## Table of formation energy, volume per atom, band gap and density: crystals of space group C2/m that contain oxygen

The table below lists the formation energy, volume per atom, band gap and density of 10 crystals of space group C2/m that contain oxygen, which I calculated with PBE in VASP.

```
crystal,formation energy (eV/atom),volume per atom (Å³),band gap (eV),density (g/cm³)
Hf5As5O2,-1.3527,17.4,0.000,10.3
Sr2HfSnO6,-2.8250,13.8,3.830,6.8
In2O3,-1.5030,13.8,0.738,6.7
SrRuO3,-1.7876,13.1,0.000,6.0
Ca2TiTeO6,-2.4250,12.9,1.041,4.5
Hf6SiSnO16,-3.1159,12.1,2.573,8.4
LaAlSi2O7,-3.0251,11.8,4.354,4.3
Na2CoSnO4,-1.4420,11.8,0.339,5.1
ZnAl4CdO8,-2.3641,10.4,2.421,4.7
NaLiTi2O4,-2.5235,10.1,0.000,3.9
```

- The density ranges from 3.9 g/cm³ for NaLiTi2O4 to 10.3 g/cm³ for Hf5As5O2.
- Sorting by density roughly sorts by volume per atom too, since higher densities tend to come with larger volumes per atom.
- One pair that does not fit is Hf6SiSnO16 (density 8.4 g/cm³, volume per atom 12.1 Å³) and In2O3 (density 6.7 g/cm³, volume per atom 13.8 Å³). The density of Hf6SiSnO16 is higher, and still its volume per atom is smaller.
- I see the same break in the pattern for Na2CoSnO4 compared with Ca2TiTeO6. Na2CoSnO4 has a higher density, 5.1 g/cm³ to 4.5 g/cm³, while its volume per atom (11.8 Å³) is smaller than that of Ca2TiTeO6 (12.9 Å³).
- Density is the mean atomic mass divided by the volume per atom. With mass in u and volume in Å³, I multiply by 1.6605 to get g/cm³.
- I split the table: the 3 crystals that contain hafnium average 8.5 g/cm³ in density, the remaining ones 5.0 g/cm³.